We calculated the band gap, mean nearest-neighbour distance, electron affinity and ionisation energy of 17 single layers with vdW-DF-cx, using SIESTA. The results are summarized in the table.

```json
[
  {"crystal": "ZrTi2S6", "band gap (eV)": 0.26, "mean nearest-neighbour distance (Å)": 2.438, "electron affinity (eV)": 5.752, "ionisation energy (eV)": 6.0},
  {"crystal": "MgIn2Se4", "band gap (eV)": 0.79, "mean nearest-neighbour distance (Å)": 2.602, "electron affinity (eV)": 4.452, "ionisation energy (eV)": 5.2},
  {"crystal": "BP", "band gap (eV)": 0.95, "mean nearest-neighbour distance (Å)": 1.879, "electron affinity (eV)": 4.221, "ionisation energy (eV)": 5.2},
  {"crystal": "ZnCl2", "band gap (eV)": 4.46, "mean nearest-neighbour distance (Å)": 2.313, "electron affinity (eV)": 3.257, "ionisation energy (eV)": 7.7},
  {"crystal": "P", "band gap (eV)": 0.77, "mean nearest-neighbour distance (Å)": 2.252, "electron affinity (eV)": 4.250, "ionisation energy (eV)": 5.0},
  {"crystal": "HfTiS4", "band gap (eV)": 0.60, "mean nearest-neighbour distance (Å)": 2.458, "electron affinity (eV)": 5.618, "ionisation energy (eV)": 6.2},
  {"crystal": "GaTe", "band gap (eV)": 1.58, "mean nearest-neighbour distance (Å)": 2.577, "electron affinity (eV)": 3.666, "ionisation energy (eV)": 5.2},
  {"crystal": "AlCl3", "band gap (eV)": 5.41, "mean nearest-neighbour distance (Å)": 2.352, "electron affinity (eV)": 2.418, "ionisation energy (eV)": 7.8},
  {"crystal": "LaIO", "band gap (eV)": 3.43, "mean nearest-neighbour distance (Å)": 2.749, "electron affinity (eV)": 3.192, "ionisation energy (eV)": 6.6},
  {"crystal": "CrCl3", "band gap (eV)": 1.76, "mean nearest-neighbour distance (Å)": 2.337, "electron affinity (eV)": 4.708, "ionisation energy (eV)": 6.5},
  {"crystal": "GeSe", "band gap (eV)": 1.25, "mean nearest-neighbour distance (Å)": 2.576, "electron affinity (eV)": 3.452, "ionisation energy (eV)": 4.7},
  {"crystal": "Bi2TeSe2", "band gap (eV)": 1.20, "mean nearest-neighbour distance (Å)": 2.965, "electron affinity (eV)": 4.788, "ionisation energy (eV)": 6.0},
  {"crystal": "GaAlN2", "band gap (eV)": 2.79, "mean nearest-neighbour distance (Å)": 1.823, "electron affinity (eV)": 2.657, "ionisation energy (eV)": 5.4},
  {"crystal": "GaSe", "band gap (eV)": 2.10, "mean nearest-neighbour distance (Å)": 2.478, "electron affinity (eV)": 3.713, "ionisation energy (eV)": 5.8},
  {"crystal": "MnBi2Te4", "band gap (eV)": 0.84, "mean nearest-neighbour distance (Å)": 2.994, "electron affinity (eV)": 3.999, "ionisation energy (eV)": 4.8},
  {"crystal": "NiSnBr4", "band gap (eV)": 0.42, "mean nearest-neighbour distance (Å)": 2.649, "electron affinity (eV)": 5.471, "ionisation energy (eV)": 5.9},
  {"crystal": "BiSbBr6", "band gap (eV)": 2.60, "mean nearest-neighbour distance (Å)": 2.857, "electron affinity (eV)": 4.289, "ionisation energy (eV)": 6.9}
]
```

The band gap is largest for AlCl3 and smallest for ZrTi2S6, with values of 5.41 eV and 0.26 eV. In most cases, a crystal whose electron affinity is larger has a smaller band gap. One exception is CrCl3. Its electron affinity of 4.708 eV is larger than the 3.999 eV of MnBi2Te4, but its band gap, 1.76 eV, is larger than that of MnBi2Te4, 0.84 eV.